### Calculated volume per atom, effective hole mass and minimum direct gap for crystals that contain lithium

The table below gives volume per atom, effective hole mass and minimum direct gap for 7 crystals that contain lithium, all calculated with r2SCAN+D4 using the unnamed code. Whether these crystals can all be made is outside what the calculations show, and a few of them exist only on paper.

| crystal | structure | volume per atom (Å³) | hole mass (mₑ) | minimum direct gap (eV) |
|---|---|---|---|---|
| Li4CuAgSb2 | R3m | 16.6 | 0.2 | 0.9 |
| BaLi2Si4 | Ima2 | 23.2 | 0.4 | 1.3 |
| LiAlS2 | P6_3/mmc | 19.3 | 0.8 | 2.8 |
| LiMg2InS4 | I-42m | 22.5 | 0.7 | 3.3 |
| Li3SI | R3 | 21.0 | 0.8 | 4.1 |
| LiH2N | I-4 | 7.7 | 4.1 | 4.1 |
| RbLiIBr | R3m | 33.4 | 1.1 | 4.2 |

Crystals with a larger effective hole mass mostly have a larger minimum direct gap as well, though not in every case. LiAlS2 does not fit the trend. Compared with LiMg2InS4, its effective hole mass is larger (0.8 mₑ against 0.7 mₑ), while its minimum direct gap is smaller (2.8 eV against 3.3 eV).